# Computed Young's modulus, Poisson's ratio and lattice parameter a for crystals of space group P31m

Using LDA as implemented in CP2K 2026.2, we obtain the Young's modulus, Poisson's ratio and lattice parameter a of 6 crystals of space group P31m, shown in the table.

| crystal | Young's modulus (GPa) | Poisson's ratio | a (Å) |
|---|---|---|---|
| Al3Ga3Sb2As3P | 102.0 | 0.2566 | 7.00 |
| Ge5SnC6 | 367.1 | 0.1738 | 5.59 |
| MgZn2Cd3Te6 | 44.9 | 0.3376 | 7.71 |
| Al3Ga2InP6 | 119.5 | 0.2684 | 6.70 |
| GeSn5C6 | 276.2 | 0.1994 | 5.97 |
| AlGa2In3Sb6 | 66.4 | 0.2771 | 7.65 |

MgZn2Cd3Te6 has the largest lattice parameter a in the table (7.71 Å), and Ge5SnC6 has the smallest lattice parameter a (5.59 Å). Sorting the crystals by lattice parameter a gives exactly the reverse of their order by Young's modulus, without exception.